Each of the 11 films with (10-10) faces in the table was calculated with PBE using the unnamed plane-wave code, and the columns give their surface energy and mean nearest-neighbour distance.

```
crystal,crystal structure,film,surface energy (J/m²),mean nearest-neighbour distance (Å)
ReB2(10-10),P6_3/mmc,5.0 Å,3.053,1.867
NbC(10-10),NiAs type,5.4 Å,2.382,2.149
HfN(10-10),NiAs type,5.5 Å,1.913,2.184
AlW2N(10-10),P6_3/mmc,7.4 Å,2.501,2.249
AlNi(10-10),R-3m,8.7 Å,1.413,2.403
Hf2InC(10-10),P6_3/mmc,8.6 Å,2.298,2.446
Ni(10-10),hcp,17.2 Å,1.963,2.460
Al3In3Sb2AsP3(10-10),P31m,12.6 Å,0.223,2.506
Zr3Te2S(10-10),R32,7.4 Å,1.001,2.694
TlBiTe2(10-10),R-3m,7.9 Å,0.272,3.037
Cs2BrCl(10-10),R-3m,5.9 Å,0.145,3.448
```

The highest surface energy in the table belongs to ReB2(10-10) (3.053 J/m²), the lowest to Cs2BrCl(10-10) (0.145 J/m²). There is a general tendency in the table for the mean nearest-neighbour distance to be smaller when the surface energy is higher. An exception is found in Hf2InC(10-10) and HfN(10-10), where the crystal with the higher surface energy, Hf2InC(10-10) (2.298 J/m² against 1.913 J/m²), has the larger mean nearest-neighbour distance, 2.446 Å against 2.184 Å. One more exception involves Ni(10-10) and AlNi(10-10). If we compare the two, the surface energy of Ni(10-10) is higher, 1.963 J/m² against 1.413 J/m². Its mean nearest-neighbour distance, however, is larger: 2.460 Å for Ni(10-10) and 2.403 Å for AlNi(10-10).